Each row gives maximum shift of a host atom, outward shift of the neighbours and density of states near the Fermi level for one of 10 tantalum vacancies. The numbers were calculated with PBEsol, using the unnamed code.

| crystal | crystal structure | defect | max. shift of a host atom (Å) | mean outward shift of neighbours (Å) | DOS within 0.4 eV of the Fermi level (states/eV per atom) |
|---|---|---|---|---|---|
| TaAsP | C2/m | Ta vacancy, cell of 35 atoms | 0.166 | 0.014 | 0.26 |
| Ta8Pt | I4/mmm | Ta vacancy (14-fold site), cell of 26 atoms | 0.158 | -0.027 | 0.83 |
| TaN | WC type | Ta vacancy, cell of 35 atoms | 0.150 | 0.102 | 0.19 |
| Ta3WMo2 | Amm2 | Ta vacancy (next to 2 Mo, 4 Ta and 2 W), cell of 35 atoms | 0.106 | -0.071 | 0.74 |
| Ta2BP | R-3m | Ta vacancy, cell of 27 atoms | 0.094 | -0.003 | 0.38 |
| TaNb2C3 | P2/m | Ta vacancy, cell of 23 atoms | 0.080 | 0.043 | 0.31 |
| Ta3NbC4 | Cmmm | Ta vacancy (site 1 of 2), cell of 31 atoms | 0.079 | 0.029 | 0.31 |
| Ti4TaC4 | I4/m | Ta vacancy, cell of 35 atoms | 0.074 | 0.072 | 0.37 |
| TaC | rock salt | Ta vacancy, cell of 31 atoms | 0.062 | 0.015 | 0.31 |
| TaMoN2 | P-6 | Ta vacancy (3-fold site), cell of 35 atoms | 0.056 | -0.012 | 0.41 |

On the whole, the outward shift of the neighbours is smaller in crystals whose density of states near the Fermi level is higher. The Ta vacancy in Ti4TaC4 and the Ta vacancy in TaAsP go against this tendency. The Ta vacancy in Ti4TaC4 has the higher density of states near the Fermi level (0.37 states/eV per atom against 0.26 states/eV per atom), but its outward shift of the neighbours is larger (0.072 Å against 0.014 Å). Of all entries, the Ta vacancy in TaN has the largest outward shift of the neighbours, 0.102 Å. The Ta vacancy in Ta3WMo2 has the smallest one, -0.071 Å.